Calculated bulk modulus, elastic constant C33 and elastic constant C11 of crystals that contain indium

Below are the bulk modulus, elastic constant C33 and elastic constant C11 of 9 crystals that contain indium. They were calculated, not measured. The method was MACE-MPA-0, and the program was MACE.

| crystal | bulk modulus (GPa) | C33 (GPa) | C11 (GPa) |
|---|---|---|---|
| InCo4Ni2Sb (R-3m) | 169.9 | 289 | 279.9 |
| ScGa4InN6 (P3m1) | 126.9 | 262 | 227.6 |
| Al3Ga3In2N8 (P-4) | 171.2 | 245 | 241.4 |
| Lu2In3Co (P6_3/mmc) | 76.5 | 154 | 117.4 |
| GaIn6P7 (R3) | 69.8 | 124 | 116.8 |
| Ga2In2Sb3P (R3m) | 46.1 | 87 | 80.3 |
| GaInBiP (P3m1) | 40.7 | 73 | 48.5 |
| InTlTe2 (I4/mcm) | 21.0 | 57 | 28.4 |
| LiInTe2 (R3m) | 22.5 | 32 | 43.6 |

The highest bulk modulus in the table belongs to Al3Ga3In2N8, with 171.2 GPa. The lowest belongs to InTlTe2, with 21.0 GPa. In most pairs of crystals, the one with the higher elastic constant C11 also has the higher bulk modulus. InCo4Ni2Sb and Al3Ga3In2N8 go against this tendency. InCo4Ni2Sb has the higher elastic constant C11, 279.9 GPa against 241.4 GPa. Yet its bulk modulus is lower, 169.9 GPa against 171.2 GPa.

Not every crystal listed has necessarily been made. Some exist only on paper. Calculations of this kind cannot decide the question.